Results for crystals of three elements: band gaps

For 8 crystals of three elements, the band gaps come from calculations with PBEsol in GPAW. The table collects them. The structures used here were relaxed with r2SCAN before these calculations were made. The calculations do not give the mean atomic mass. It is derived from the formula of each crystal.

```
crystal	mean atomic mass (u)	band gap (eV)
CaCN2 (R-3m)	20.03	3.500
Rb2SnBr6 (Fm-3m)	85.45	1.172
InTlTe2 (I4/mcm)	143.60	0.519
NaSnP (P6_3mc)	57.56	0.487
TiFe2Si (Heusler)	46.91	0.263
Bi2SbTe3 (P-3m1)	153.75	0.000
AlIn7N8 (P-42m)	58.92	0.000
Ti2WSi6 (C222)	49.79	0.000
```

Across these crystals, the mean atomic mass says little about the band gap.